**Crystals that contain calcium: volume per atom and density**

We consider 16 crystals that contain calcium. Their volume per atom and density were calculated with MACE at the MACE-MPA-0 level and are listed below. The mean atomic mass follows from the formula and is therefore not a calculated result.

```
crystal,mean atomic mass (u),volume per atom (Å³),density (g/cm³)
CaGe2PbO6 (P4/mmm),48.85,11.4,7.10
Ba2CaGe4PbO12 (I4/mmm),50.22,12.0,6.93
Ca2Mn2O5 (Pbam),30.00,12.2,4.08
CaAlNO (Pmc2_1),24.27,13.6,2.97
CaLa2TiO6 (P2_1/c),46.18,13.8,5.55
CaZrO3 (cubic perovskite),35.86,14.4,4.13
Ba3CaTa2O9 (P-3m1),63.86,15.2,6.99
CaGaSiH (P3m1),34.72,16.9,3.42
Ca3SiO (Imma),32.86,21.5,2.53
CaFe2Se4 (spinel),66.81,22.2,4.99
CaLiIn2 (F-43m),69.16,24.0,4.79
CaCl2 (fluorite),36.99,25.6,2.40
K2CaZrO4 (F-43m),34.19,27.3,2.08
SrCaSi (Pnma),51.93,30.0,2.87
CsCaI2Cl (P4/mmm),92.45,43.0,3.57
SrCa5 (C2/m),48.00,44.5,1.79
```

On the whole, the crystals with the higher density are those with the smaller volume per atom. An exception is CaFe2Se4. Its density of 4.99 g/cm³ exceeds the 2.97 g/cm³ of CaAlNO, but its volume per atom, 22.2 Å³, is larger than that of CaAlNO, 13.6 Å³. That CaFe2Se4 is denser than CaAlNO, even with a larger volume per atom, follows from its heavier atoms: the mean atomic mass is 66.81 u for CaFe2Se4 and 24.27 u for CaAlNO. Another case that does not follow the tendency concerns Ba3CaTa2O9 and Ca2Mn2O5. Ba3CaTa2O9 has the higher density of the two (6.99 g/cm³ compared with 4.08 g/cm³), whereas its volume per atom is larger, at 15.2 Å³ compared with 12.2 Å³ for Ca2Mn2O5. The mean atomic mass of Ba3CaTa2O9 is 63.86 u, whereas that of Ca2Mn2O5 is 30.00 u. This difference outweighs the larger volume per atom of Ba3CaTa2O9 and makes it the denser crystal. The volume per atom is largest for SrCa5, at 44.5 Å³, and smallest for CaGe2PbO6, at 11.4 Å³.